The following table summarises the work function, density of states near the Fermi level and maximum atomic spin moment obtained so far for 10 films with (100) faces. Every value comes from a calculation with LDA, run in SIESTA 5.4.2. All calculations start from structures that had previously been relaxed with PBEsol.

| crystal | crystal structure | film | work function (eV) | DOS within 0.2 eV of the Fermi level (states/eV per atom) | max. spin moment of an atom (μB) |
|---|---|---|---|---|---|
| VO2(100) | P4_2/mnm | 6.8 Å | 5.82 | 0.503 | 1.0 |
| Ni3Pd(100) | Pmmn | 8.3 Å | 5.35 | 1.984 | 0.7 |
| Ni5Pd2(100) | C2/m | 4.0 Å | 4.97 | 2.163 | 0.8 |
| Mn2Au5(100) | C2/m | 9.0 Å | 4.88 | 0.473 | 4.1 |
| Co4Pd3(100) | – | 10 Å, Pd at the surface | 4.83 | 1.098 | 1.9 |
| CoPd(100) | Pmmn | 5.3 Å | 4.70 | 1.065 | 2.0 |
| Co3Pd(100) | Imm2 | 6.4 Å | 4.51 | 1.388 | 2.0 |
| Co4NiPd2(100) | – | 10 Å, Ni at the surface | 4.37 | 1.196 | 1.7 |
| Mn2Ga5(100) | P4/mbm | 8.7 Å | 4.29 | 0.501 | 2.7 |
| Fe2Ni3(100) | C2/m | 7.1 Å | 4.27 | 1.079 | 3.0 |

- Of all the entries, Mn2Au5(100) shows the largest maximum atomic spin moment, namely 4.1 μB, and Ni3Pd(100) the smallest, namely 0.7 μB.
- As the density of states near the Fermi level becomes higher, the maximum atomic spin moment generally becomes smaller, though a few crystals may depart from this pattern.
- The comparison between Co3Pd(100) and VO2(100) runs the other way. Although the density of states near the Fermi level of Co3Pd(100) is higher, at 1.388 states/eV per atom against 0.503 states/eV per atom, its maximum atomic spin moment is larger, at 2.0 μB against 1.0 μB.